Table of band gaps for crystals of space group Pm that contain nitrogen

I ran rev-vdW-DF2 calculations in CP2K for 13 crystals of space group Pm that contain nitrogen, and the table collects their band gaps. The crystal structures were relaxed with PBE before these calculations. The mean atomic mass needs no calculation and follows directly from each formula.

```
crystal    band gap (eV)  mean atomic mass (u)
Si5GeN8             3.99                    23
Al4Ga3BN8           2.99                    27
Hf2Ti2CN            0.00                    80
Ti2Nb2CN            0.00                    51
HfGe2N4             1.30                    54
Ga3In4BN8           0.31                    49
HfSi5N8             2.80                    31
YScAl2N4            2.24                    30
ScAl2BN4            3.06                    21
Sc4Ga3BN8           1.84                    32
Ti2V2CN             0.00                    37
Ti2Ta2CN            0.00                    81
Ti2Mo2CN            0.00                    52
```

Crystals with a larger band gap mostly have a lower mean atomic mass, though not in every case. HfGe2N4 does not fit the trend. Compared with Ti2V2CN, its band gap is larger (1.30 eV against 0.00 eV), while its mean atomic mass is higher (54 u against 37 u). For the crystals that contain titanium, 5 in all, the band gap averages 0.00 eV. For the remaining ones it averages 2.32 eV.